For this table we took 13 crystals of three elements and ran PET-MAD-S 1.6 calculations in UPET to get their volume per atom and density. The mean atomic mass was simply worked out from each formula and was not part of the calculated results.

```
crystal    structure  volume per atom (Å³)  mean atomic mass (u)  density (g/cm³)
Rb5NaSe3       P-62m                40.672                 76.36             3.12
InHCl2        P4/mmm                24.125                 46.68             3.21
MgPtAs2          R3m                24.019                 92.31             6.38
Zr2Si3Ge5        R3m                23.987                 62.99             4.36
Ga5InAs6        P3m1                23.755                 76.08             5.32
Na2IF           R-3m                21.887                 47.97             3.64
AlAgS2            Pm                19.621                 49.74             4.21
ZnAl4Cu         I422                14.971                 39.48             4.38
LiGa2Ir      Heusler                13.757                 84.65            10.22
YIn3N4          Cmmm                13.076                 61.17             7.77
NaNbO3           R-3                12.759                 32.78             4.27
Li3Os4Si3       C2/m                12.133                 86.60            11.85
Ir3RuO8         Immm                10.584                 67.14            10.53
```

On the whole, density and volume per atom pulled in opposite directions here. Where the density was higher, the volume per atom was mostly smaller. MgPtAs2 and AlAgS2 were among the cases that broke the trend. With 6.38 g/cm³, MgPtAs2 had a density that was higher than the 4.21 g/cm³ of AlAgS2, and still its volume per atom of 24.019 Å³ was larger than the 19.621 Å³ of AlAgS2. MgPtAs2 took up more room per atom than AlAgS2, yet it came out denser. That was because its mean atomic mass was higher: 92.31 u compared with 49.74 u.